## Calculated values: maximum atomic spin moment and gap between filled and empty levels of point defects in crystals that contain potassium

For 11 point defects in crystals that contain potassium, the table gives the maximum atomic spin moment and gap between filled and empty levels as calculated with r2SCAN in VASP.

```
crystal	crystal structure	defect	max. spin moment of an atom (μB)	gap between filled and empty levels (eV)
KCrS2	R-3m	Na-doped, cell of 28 atoms	3.09	1.73
KNbO3	Amm2	Nb vacancy, cell of 29 atoms	0.33	1.49
KSn2Cl5	I4/mcm	25% In	0.41	0.71
K2WO4	C2/m	Nb-doped, cell of 28 atoms	0.64	0.70
K2GeAs2	Ibam	As vacancy, cell of 29 atoms	0.16	0.50
K2AgAs	Cmcm	25% Sn	0.26	0.45
KLi2PS4	I-42m	S-on-P antisite, cell of 32 atoms	0.12	0.25
K3TaO8	I-42m	Ti-doped, cell of 48 atoms	0.13	0.12
KSnAs	P6_3mc	Ga-doped, cell of 24 atoms	0.16	0.00
KNaCl2	P4/mmm	Na vacancy, cell of 31 atoms	0.06	0.00
KNiPS4	P4_2/mnm	K vacancy, cell of 27 atoms	0.20	0.00
```

In general, the maximum atomic spin moment is larger for crystals whose gap between filled and empty levels is larger. The S-on-P antisite in KLi2PS4 runs against this tendency: its gap between filled and empty levels is larger than that of the K vacancy in KNiPS4 (0.25 eV vs. 0.00 eV), but its maximum atomic spin moment is smaller (0.12 μB vs. 0.20 μB).